**Crystals that contain silver compared by density, formation energy and mean nearest-neighbour distance**

For 12 crystals that contain silver the table gives density, formation energy and mean nearest-neighbour distance. The numbers were calculated with PET-OMat-S, run in UPET.

```
crystal      structure  density (g/cm³)  formation energy (eV/atom)  mean nearest-neighbour distance (Å)
AgAu4Pd          P-6m2            15.62                     -0.0222                                 2.73
AgAu2Sn          P-6m2            11.46                     -0.0553                                 2.80
Ni3Cu2AgBi2       Pmm2            10.65                      0.1908                                 2.62
Ag3Pd3Sn2         R-3m            10.15                     -0.2612                                 2.77
Ni4CuAgSnSb      I-4m2             9.54                     -0.0708                                 2.59
Cu3Ag             Pmmn             9.29                      0.0816                                 2.58
MgAg2             Cmcm             7.31                     -0.1926                                 2.86
LiNd2AgSb4       P-4m2             7.17                     -0.7775                                 3.01
Ag2B3         P6_3/mmc             6.96                      0.8256                                 2.09
InAgB2C2         P-3m1             6.53                      0.3571                                 2.01
MgGa2AgGe2        P3m1             5.84                      0.0411                                 2.73
Al3Ag             R-3m             4.68                     -0.0316                                 2.79
```

As the mean nearest-neighbour distance goes up, the formation energy mostly goes down. Compare AgAu4Pd and Ni4CuAgSnSb. The mean nearest-neighbour distance of AgAu4Pd is larger (2.73 Å against 2.59 Å), but its formation energy is higher (-0.0222 eV/atom against -0.0708 eV/atom).

Keep in mind that these calculations say nothing about whether each crystal can be made. Some are known only on paper.